We look at the change in volume per atom, density of states near the Fermi level and distance to the site's neighbours of 20 point defects in crystals that contain nickel. The numbers are calculated, not measured. The method is LDA, and the program is CP2K.

| crystal | crystal structure | defect | change in volume (%) | DOS within 0.4 eV of the Fermi level (states/eV per atom) | mean distance to neighbours (Å) |
|---|---|---|---|---|---|
| Al5Ni2 | I4/mmm | 20% Zn | −1.284 | 0.36 | 2.494 |
| ZrNi2 | cubic Laves | 25% Sc | −0.842 | 0.89 | 2.838 |
| NiSi2 | I4/mmm | Co-doped, −0.75% biaxial strain in the (001) plane, cell of 24 atoms | −0.821 | 0.25 | 2.281 |
| NiSnSb2 | R3m | In-doped, cell of 28 atoms | −0.500 | 0.46 | 2.977 |
| AlNi3 | Cu3Au type | 25% Ge | 0.241 | 0.91 | 2.463 |
| Zr2Ni | I4/mcm | 25% Cu, +1.2% biaxial strain in the (001) plane | 0.327 | 1.06 | 2.695 |
| NiS | NiAs type | 16.7% P, −1.5% biaxial strain in the (0001) plane | 0.734 | 0.59 | 2.226 |
| CoNiSi4 | R-3m | 6.25% Ge | 0.940 | 0.20 | 2.328 |
| NiSi | Pnma | 12.5% Ga, −0.5% biaxial strain in the (001) plane | 0.942 | 0.25 | 2.453 |
| Ni2Cu2N | P4/mmm | 25% Al | 1.256 | 0.46 | 1.909 |
| Ti3NiSi4 | Pm | 25% Ge | 1.478 | 0.52 | 2.588 |
| CoNi3Si8 | Pmmm | Cu-doped, cell of 24 atoms | 1.823 | 0.24 | 2.360 |
| LaNi5 | P6/mmm | 10% Zn | 1.981 | 1.02 | 2.411 |
| TiCoNiSi6 | P3m1 | 16.7% Ga | 2.503 | 0.35 | 2.559 |
| NiCuSb2 | P-3m1 | 16.7% Al | 2.732 | 0.41 | 2.692 |
| Co3NiSi8 | Pm-3m | 12.5% As | 2.802 | 0.25 | 2.339 |
| Ti4Ni4Si3Ge | Pm | 25% Sc | 2.931 | 0.62 | 2.725 |
| Ni2B | I4/mcm | 12.5% Ga | 5.226 | 0.66 | 2.265 |
| Co2NiS4 | spinel | Sb-doped, cell of 28 atoms | 6.034 | 0.48 | 2.447 |
| Co2NiSi6 | P-3m1 | 16.7% In | 9.707 | 0.32 | 2.558 |

In this table, knowing the change in volume per atom of a crystal tells us little about its distance to the site's neighbours. Consider the 6 crystals that contain cobalt. Their change in volume per atom averages 3.968 %. For all other crystals, the average is 1.029 %. The range of the change in volume per atom runs from −1.284 % for Al5Ni2 with 20% Zn to 9.707 % for Co2NiSi6 with 16.7% In.